**Calculated maximum atomic spin moments for crystals of space group P4/mmm**

Listed are 7 crystals of space group P4/mmm with their maximum atomic spin moments, as calculated with PBE in CP2K. The mean atomic mass is not a calculated result but follows from the formula.

| crystal | mean atomic mass (u) | max. spin moment of an atom (μB) |
|---|---|---|
| Sr2FePtO6 | 52.2 | 3.30 |
| Ba2VSbO6 | 54.3 | 1.52 |
| Zn2GaCoN | 54.7 | 0.58 |
| TiCrPb2O6 | 61.0 | 2.22 |
| MgMnNi4Sn2 | 68.9 | 3.88 |
| MnPtO2 | 70.5 | 4.83 |
| MnIn2Ni4Re | 88.2 | 4.10 |

The largest maximum atomic spin moment is found for MnPtO2 and the smallest maximum atomic spin moment for Zn2GaCoN, at 4.83 μB and 0.58 μB. The mean atomic mass and the maximum atomic spin moment largely follow each other: a higher mean atomic mass usually comes with a larger maximum atomic spin moment. The trend does not hold for Zn2GaCoN and Sr2FePtO6. With 54.7 u against 52.2 u, the mean atomic mass of Zn2GaCoN is higher, while its maximum atomic spin moment, 0.58 μB against 3.30 μB, is smaller. The 3 crystals that contain manganese have a mean maximum atomic spin moment of 4.27 μB, the others one of 1.91 μB.